## Point defects in crystals that contain niobium: distance to the site's neighbours and substitution energy

Here we collect 8 point defects in crystals that contain niobium. For each, the distance to the site's neighbours and substitution energy were calculated with MACE-MPA-0, using MACE.

```
crystal  crystal structure                            defect  mean distance to neighbours (Å)  substitution energy (eV)
LiNbO3                 R3c        Ga-doped, cell of 40 atoms                           2.0102                       7.1
NbN                WC type        Pd-doped, cell of 36 atoms                           2.3457                       3.6
TaNbC2                C2/m        Cr-doped, cell of 32 atoms                           2.1994                       1.3
Nb2C             CdI2 type         P-doped, cell of 27 atoms                           2.3537                       0.9
TiNbAl6             P4/mmm        Zn-doped, cell of 32 atoms                           2.8127                       0.6
NbS2                     –  V-doped, sheet, cell of 36 atoms                           2.4036                       0.6
Nb3Au                Pm-3n        Ni-doped, cell of 32 atoms                           2.8725                       0.2
Nb3Pb                Pm-3n        Ga-doped, cell of 32 atoms                           2.8876                      -1.3
```

There is a general tendency for the distance to the site's neighbours to be smaller in crystals whose substitution energy is higher. An exception appears with Pd-doped NbN and Cr-doped TaNbC2. The distance to the site's neighbours of Pd-doped NbN is larger (2.3457 Å, against 2.1994 Å for Cr-doped TaNbC2), even though Pd-doped NbN has the higher substitution energy (3.6 eV, against 1.3 eV). Ga-doped LiNbO3 has the highest substitution energy of the table, 7.1 eV. At the other end is Ga-doped Nb3Pb, with -1.3 eV.

The defects are neutral, and their energies refer to atoms exchanged with the pure elements.